## Results on bulk modulus, Poisson's ratio, Young's modulus and mean nearest-neighbour distance for crystals of space group P1

Listed below are the bulk modulus, Poisson's ratio, Young's modulus and mean nearest-neighbour distance of 14 crystals of space group P1. All values are calculated, with SevenNet-l3i5+D3(BJ) as the method and SevenNet as the program.

<table>
<tr><th>crystal</th><th>bulk modulus (GPa)</th><th>Poisson's ratio</th><th>Young's modulus (GPa)</th><th>mean nearest-neighbour distance (Å)</th></tr>
<tr><td>ZrSi3Sn2O12</td><td>32</td><td>0.20</td><td>59</td><td>1.72</td></tr>
<tr><td>Si2GeSnO8</td><td>22</td><td>0.20</td><td>39</td><td>1.70</td></tr>
<tr><td>GeSnSe2S2</td><td>13</td><td>0.24</td><td>21</td><td>2.33</td></tr>
<tr><td>AlInPO5</td><td>66</td><td>0.24</td><td>101</td><td>1.69</td></tr>
<tr><td>ZrHf3O8</td><td>175</td><td>0.28</td><td>234</td><td>2.08</td></tr>
<tr><td>BaSr3Sn4O8</td><td>47</td><td>0.28</td><td>61</td><td>2.22</td></tr>
<tr><td>Ge3SnSe4S4</td><td>18</td><td>0.30</td><td>22</td><td>2.31</td></tr>
<tr><td>YTaIBr7</td><td>12</td><td>0.30</td><td>14</td><td>2.58</td></tr>
<tr><td>Si2Sb2Te3S3</td><td>24</td><td>0.31</td><td>28</td><td>2.38</td></tr>
<tr><td>Mg3ZnSi2Sn2O12</td><td>104</td><td>0.31</td><td>121</td><td>1.84</td></tr>
<tr><td>YTaBr7Cl</td><td>12</td><td>0.31</td><td>14</td><td>2.54</td></tr>
<tr><td>YTaBr3Cl5</td><td>11</td><td>0.32</td><td>13</td><td>2.45</td></tr>
<tr><td>ZrHf2Si3O12</td><td>38</td><td>0.33</td><td>39</td><td>1.72</td></tr>
<tr><td>Al5Ga2InSb4As4</td><td>59</td><td>0.38</td><td>41</td><td>2.53</td></tr>
</table>

In general, the higher the Young's modulus, the smaller the mean nearest-neighbour distance, with some exceptions. This does not hold for ZrHf3O8 and Si2GeSnO8. The Young's modulus is 234 GPa for ZrHf3O8 and 39 GPa for Si2GeSnO8, while the mean nearest-neighbour distance is 2.08 Å and 1.70 Å, so the mean nearest-neighbour distance of ZrHf3O8 is larger.